Crystals that contain lead, calculated band gaps

For 11 crystals that contain lead, the band gaps were computed at the HSE12s level in VASP 6.6.1 and are listed here. The crystal structures had been relaxed with r2SCAN before these calculations. The column for mean atomic mass came from the formula alone, not from the calculations.

```
crystal,band gap (eV),mean atomic mass (u)
SnPbO3 (R-3),4.29,74.8
PbS2 (Fd-3m),0.99,90.4
SnPb5TeSe5 (P3m1),0.62,139.8
Cu4Hg2GePbSe2S6 (Cm),0.41,80.3
PbO2 (Pbcn),0.35,79.7
SiPbP2 (I-42d),0.19,74.3
Zr5ZnPb3 (P6_3/mcm),0.00,127.0
Zr10ZnCdPb6 (P-31m),0.00,129.6
Zr5CdPb3 (P6_3/mcm),0.00,132.2
Cu2HgPbSeS3 (Cm),0.00,88.8
TaRuPb2O6 (P4/mmm),0.00,79.2
```

SnPbO3 and SiPbP2 had nearly the same mean atomic mass (74.8 u and 74.3 u) but clearly different band gaps (4.29 eV and 0.19 eV). No clear trend linked the mean atomic mass to the band gap in this set of crystals.